Calculated minimum direct gap and effective hole mass for single layers

For 15 single layers, the minimum direct gap and effective hole mass were computed at the PBE level with GPAW 26.7.0. The values are given in the table.

| crystal | minimum direct gap (eV) | hole mass (mₑ) |
|---|---|---|
| TiO2 | 2.9 | 2.13 |
| YInSe2Cl2 | 2.5 | 0.94 |
| AuI | 2.3 | 0.44 |
| PtSnS4 | 1.7 | 0.49 |
| Mo2TeS3 | 1.4 | 4.08 |
| SiSeS | 1.4 | 0.42 |
| ScSbSe3 | 1.4 | 0.42 |
| PtSn2Se3S3 | 1.3 | 0.44 |
| ZrHf2SeS5 | 1.1 | 0.24 |
| GaSbSe3 | 1.1 | 0.41 |
| Hf2SeS3 | 1.0 | 0.23 |
| GeTe | 0.9 | 0.15 |
| InBiTe2Se | 0.9 | 0.25 |
| SnTe | 0.7 | 0.08 |
| Hf2TiSe2S4 | 0.4 | 0.18 |

The largest effective hole mass in the table was found for Mo2TeS3, at 4.08 mₑ, and the smallest for SnTe, at 0.08 mₑ. Across the table, the minimum direct gap and the effective hole mass mostly increased together. Against this tendency, the minimum direct gap of AuI (2.3 eV) exceeded that of Mo2TeS3 (1.4 eV), while the effective hole mass of AuI, at 0.44 mₑ, was smaller than that of Mo2TeS3, at 4.08 mₑ.